For 14 crystals that contain zinc, the formation energy, band gap on the k-point mesh and volume per atom were calculated with PBE+U using VASP 6.6.1. The results are given in the table. A gap below 0.1 eV counts as zero. Mean atomic masses were computed from the formula of each crystal and are not results of the calculations.

```
crystal      structure  formation energy (eV/atom)  gap on the k-point mesh (eV)  volume per atom (Å³)  mean atomic mass (u)
Y4Mn3ZnO12         P-1                       -2.99                           0.7                  11.5                  38.9
Li2VZnF7          Imma                       -2.97                           2.4                  12.5                  23.9
KZnCrF6           Imma                       -2.94                           3.2                  15.8                  30.1
Ti2ZnFeO6           P1                       -2.76                           2.2                  10.8                  31.3
LiZnFeF6         P-31c                       -2.76                           3.8                  11.3                  26.9
Mn4ZnAlO8        F-43m                       -2.15                           0.0                  11.2                  31.4
VZnInO4         P222_1                       -2.12                           1.2                  12.2                  42.2
V2ZnNiO7            C2                       -2.07                           2.6                  14.0                  30.7
Zn2CrGaO5     P6_3/mmc                       -2.05                           1.9                  11.4                  36.9
Zn4CrInO7     P6_3/mmc                       -1.87                           0.0                  12.4                  41.6
Zn2CoSb2O8        C2/c                       -1.76                           0.3                  11.7                  43.2
Na2Zn4Ni2O7   P4_2/mnm                       -1.51                           1.0                  12.7                  35.8
Zn3Ni9O16           C2                       -1.18                           0.2                  10.2                  35.0
GdZnPt            Pnma                       -0.91                           0.0                  20.3                 139.2
```

With mean atomic mass values of 31.3 u and 31.4 u, Ti2ZnFeO6 and Mn4ZnAlO8 are nearly identical in this respect, yet their band gap on the k-point mesh values, 2.2 eV and 0.0 eV, differ clearly. For most pairs of crystals in the table, the one with the higher mean atomic mass has the smaller band gap on the k-point mesh. An exception is VZnInO4: its mean atomic mass is higher than that of Mn4ZnAlO8 (42.2 u against 31.4 u), yet its band gap on the k-point mesh is larger (1.2 eV against 0.0 eV).